This table holds calculated density, formation energy and volume per atom for 17 crystals that contain tellurium. The method was PET-MAD-S 1.6, and the program was UPET 0.3.1. The mean atomic mass is not a calculated result but follows from the formula.

\begin{tabular}{lrrrrr}
\hline
crystal & structure & density (g/cm³) & formation energy (eV/atom) & volume per atom (Å³) & mean atomic mass (u) \\
\hline
ScZn2Te3F & P-6m2 & 6.403 & -1.176 & 21.40 & 83 \\
Zn4TeSe3 & P3m1 & 5.375 & -0.776 & 24.18 & 78 \\
ScCuTe2 & R-3m & 6.196 & -0.756 & 24.37 & 91 \\
Mg6TeSeS4 & P3 & 2.673 & -1.523 & 24.88 & 40 \\
Zn3HgTeSe3 & Cm & 6.122 & -0.626 & 25.81 & 95 \\
Zn3Cd5Te2Se2S4 & Cm & 5.169 & -0.751 & 26.09 & 81 \\
CaGa2GeTe & P6\_3mc & 4.814 & -0.544 & 26.20 & 76 \\
Zn3Te2Se & P3m1 & 5.525 & -0.664 & 26.57 & 88 \\
Cd5HgTe3S3 & P3m1 & 5.697 & -0.558 & 30.16 & 103 \\
Pb4TeSe2S & C2/m & 7.888 & -0.631 & 30.17 & 143 \\
Pb4TeSe3 & Pm-3m & 7.968 & -0.616 & 31.09 & 149 \\
CdPbTe2 & Fd-3m & 7.588 & -0.469 & 31.45 & 144 \\
GaInTeSe & P3m1 & 5.113 & -0.287 & 31.75 & 98 \\
Pb3Te2S & P-3m1 & 7.824 & -0.566 & 32.15 & 151 \\
GaInTe3 & P6\_3/mmc & 5.812 & -0.177 & 32.42 & 113 \\
MgZn5Sn2Te8 & P3m1 & 5.128 & -0.483 & 32.57 & 101 \\
Mg2ZnCd2Hg3Te8 & Cm & 5.986 & -0.566 & 34.01 & 123 \\
\hline
\end{tabular}

Density ranges from 2.673 g/cm³ for Mg6TeSeS4 to 7.968 g/cm³ for Pb4TeSe3. A higher density tends to go with a higher mean atomic mass, though not without exceptions. The tendency fails for ScZn2Te3F and Cd5HgTe3S3: density 6.403 g/cm³ against 5.697 g/cm³, mean atomic mass 83 u against 103 u. The crystal with the higher density, ScZn2Te3F, has the lower mean atomic mass. Cd5HgTe3S3 is less dense than ScZn2Te3F despite heavier atoms. Its atoms take up more room, at 30.16 Å³ against 21.40 Å³ per atom, and that accounts for the difference.